# Change in volume per atom, maximum gap near the Fermi level and distance to the site's neighbours in point defects in crystals that contain tin

For 8 point defects in crystals that contain tin, the change in volume per atom, maximum gap near the Fermi level and distance to the site's neighbours given below were calculated with r2SCAN using the unnamed plane-wave code.

<table>
<tr><th>crystal</th><th>crystal structure</th><th>defect</th><th>change in volume (%)</th><th>max. gap near the Fermi level (eV)</th><th>mean distance to neighbours (Å)</th></tr>
<tr><td>Si12Ge3Sn</td><td>Cm</td><td>P-doped, cell of 48 atoms</td><td>−0.563</td><td>0.36</td><td>2.3528</td></tr>
<tr><td>ZnAg2SnS4</td><td>I-42m</td><td>Br-doped, cell of 32 atoms</td><td>1.858</td><td>0.25</td><td>2.8125</td></tr>
<tr><td>Cd2Sn2Sb3P</td><td>C2</td><td>8.33% Bi</td><td>1.600</td><td>0.33</td><td>2.9813</td></tr>
<tr><td>SnO2</td><td>Pbcn</td><td>25% Mn</td><td>−5.991</td><td>1.93</td><td>1.9204</td></tr>
<tr><td>Al4SnO8</td><td>C2/m</td><td>12.5% Pb</td><td>7.861</td><td>1.91</td><td>2.2748</td></tr>
<tr><td>AlAgSnTe4</td><td>I-4</td><td>Si-doped, cell of 35 atoms</td><td>0.738</td><td>0.81</td><td>2.5396</td></tr>
<tr><td>SnS2</td><td>Fd-3m</td><td>12.5% Au</td><td>−0.951</td><td>0.52</td><td>2.5129</td></tr>
<tr><td>ZnSnO3</td><td>R-3</td><td>12.5% Ta</td><td>0.930</td><td>2.27</td><td>2.0086</td></tr>
</table>

Br-doped ZnAg2SnS4 has the smallest maximum gap near the Fermi level (0.25 eV), and ZnSnO3 with 12.5% Ta the largest (2.27 eV). Distance to the site's neighbours and maximum gap near the Fermi level tend to move in opposite directions, a larger distance to the site's neighbours mostly going with a smaller maximum gap near the Fermi level. The tendency does not hold for Si-doped AlAgSnTe4 and P-doped Si12Ge3Sn: the distance to the site's neighbours of Si-doped AlAgSnTe4 is larger (2.5396 Å against 2.3528 Å), while its maximum gap near the Fermi level is larger (0.81 eV against 0.36 eV). The mean maximum gap near the Fermi level is 2.04 eV for the 3 crystals that contain oxygen and 0.45 eV for the remainder.